Computed maximum atomic spin moment and gap between filled and empty levels of selected point defects in crystals that contain selenium

This table covers 6 point defects in crystals that contain selenium. For each of them it gives the maximum atomic spin moment and gap between filled and empty levels. The values come from HSE06@PBE calculations run in GPAW. Structures were not relaxed in this step. They had been relaxed beforehand with rev-vdW-DF2.

```
crystal    crystal structure                                             defect  max. spin moment of an atom (μB)  gap between filled and empty levels (eV)
WMoSe2S2               P-6m2                 Mo-on-S antisite, cell of 24 atoms                              1.60                                     0.765
Mo2Te2SeS               P3m1  Mo-on-Te antisite (site 1 of 2), cell of 24 atoms                              1.21                                     0.435
SiSe2                   Ibam                         As-doped, cell of 36 atoms                              0.26                                     1.227
Bi2SeO5                 Aem2                         Ge-doped, cell of 32 atoms                              0.22                                     1.610
Sb2Se3                  Pnma                                           6.25% Si                              0.18                                     0.519
SnSe                    Pnma                                           12.5% Al                              0.14                                     0.452
```

No crystal in the table exceeds the maximum atomic spin moment of the Mo-on-S antisite in WMoSe2S2, which is 1.60 μB. None falls below that of SnSe with 12.5% Al, which is 0.14 μB. The maximum atomic spin moments and the gaps between filled and empty levels of these crystals appear unrelated.